For 10 films that contain nickel, we calculated the surface energy and mean nearest-neighbour distance with MEAM in LAMMPS 22 Jul 2025, and the results are gathered in the table below.

```
crystal          crystal structure    film  surface energy (J/m²)  mean nearest-neighbour distance (Å)
CrNi3(100)                  I4/mmm   6.9 Å                  1.920                                2.418
Al4Ni3(110)                   C2/m   3.6 Å                  1.325                                2.432
TiNi3(0001)               P6_3/mmc  14.4 Å                  2.101                                2.507
Ni3Pt2(001)                   C2/m  12.4 Å                  2.041                                2.514
MnFeNi2(110)                  Pmmm   8.3 Å                  1.750                                2.491
AlNi3(311)              Cu3Au type   6.4 Å                  2.077                                2.460
AlNi(110)                CsCl type  10.2 Å                  1.650                                2.490
NiCu6(001)                    C2/m   7.6 Å                  1.441                                2.502
Al3CoNi2(10-10)              P-3m1  14.0 Å                  1.601                                2.409
TiAl4Ni(010)                  Amm2   7.8 Å                  1.429                                2.617
```

For the surface energy, the two extremes are TiNi3(0001), at 2.101 J/m², and Al4Ni3(110), at 1.325 J/m². The surface energy does not follow the mean nearest-neighbour distance in any clear way across this table.